**Computed maximum atomic spin moment and gap between filled and empty levels for molybdenum-doped crystals**

Listed here are 10 molybdenum-doped crystals together with their maximum atomic spin moment and gap between filled and empty levels, which were computed with HSE06 using the unnamed code. Before these calculations, all structures were relaxed with r2SCAN.

| crystal | crystal structure | defect | max. spin moment of an atom (μB) | gap between filled and empty levels (eV) |
|---|---|---|---|---|
| Na3SbSeS3 | R3m | Mo-doped, cell of 32 atoms | 0.634 | 0.0 |
| Nb2Cu3O8 | P-1 | Mo-doped, cell of 26 atoms | 0.757 | 0.5 |
| Cu2ZnSnSe4 | I-42m | Mo-doped, cell of 40 atoms | 1.550 | 0.9 |
| Mg3Nb6O11 | P-3m1 | Mo-doped, cell of 40 atoms | 0.683 | 1.0 |
| V2O5 | C2/c | Mo-doped, cell of 42 atoms | 0.654 | 1.0 |
| BaTiO3 | Amm2 | Mo-doped, cell of 40 atoms | 1.150 | 1.0 |
| Cu2ZnSnS4 | I-4 | Mo-doped, cell of 40 atoms | 1.389 | 1.5 |
| Ca2Nb2O7 | Fd-3m | Mo-doped, cell of 44 atoms | 0.601 | 1.6 |
| Ta3VO10 | Amm2 | Mo-doped, cell of 42 atoms | 0.695 | 2.5 |
| ZrO2 | P2_1/c | Mo-doped, cell of 24 atoms | 1.280 | 3.0 |

No consistent pattern links the gap between filled and empty levels to the maximum atomic spin moment among the crystals listed. Of all the crystals in the table, Mo-doped Cu2ZnSnSe4 shows the largest maximum atomic spin moment (1.550 μB) and Mo-doped Ca2Nb2O7 the smallest (0.601 μB). Among the 3 crystals that contain copper, the maximum atomic spin moment averages 1.232 μB, whereas the others give a mean of 0.814 μB.